### Calculated densities of states near the Fermi level across crystals that contain tellurium

For 16 crystals that contain tellurium, the densities of states near the Fermi level listed here were calculated with LDA, using FLEUR. All structures had first been relaxed with PBE+D3(BJ). Unlike the other columns, the mean atomic mass comes from the formula, not from the calculations.

| crystal | structure | mean atomic mass (u) | DOS within 0.2 eV of the Fermi level (states/eV per atom) |
|---|---|---|---|
| GaSbTeSe2 | R3m | 95 | 0.172 |
| HfTiTe2Se2 | P2/m | 107 | 0.301 |
| Ga2Te3 | R-3m | 104 | 0.368 |
| HfPtTe4 | P2/m | 147 | 0.396 |
| HfTaTe2S2 | P2/m | 113 | 0.501 |
| ZrHfVTe6 | P3m1 | 121 | 0.507 |
| TiMoTe2Se2 | P-6m2 | 93 | 0.533 |
| TaMoTeS3 | P3m1 | 83 | 0.536 |
| TaPtTe4 | P2/m | 148 | 0.605 |
| NbMoTeSe3 | P3m1 | 92 | 0.686 |
| BiSbTe4 | P-6m2 | 140 | 0.718 |
| NbTe2 | P6_3/mmc | 116 | 0.819 |
| NbBiTe4 | P-6m2 | 135 | 0.865 |
| TaNbTe2S2 | P-6m2 | 99 | 0.871 |
| Ni2TeSe | P4mm | 81 | 0.901 |
| Nb2Te2SeS | P3m1 | 92 | 1.067 |

At the top of the range in density of states near the Fermi level stands Nb2Te2SeS with 1.067 states/eV per atom, while GaSbTeSe2, with 0.172 states/eV per atom, sits at the bottom. No clear connection between the density of states near the Fermi level and the mean atomic mass appears in these data.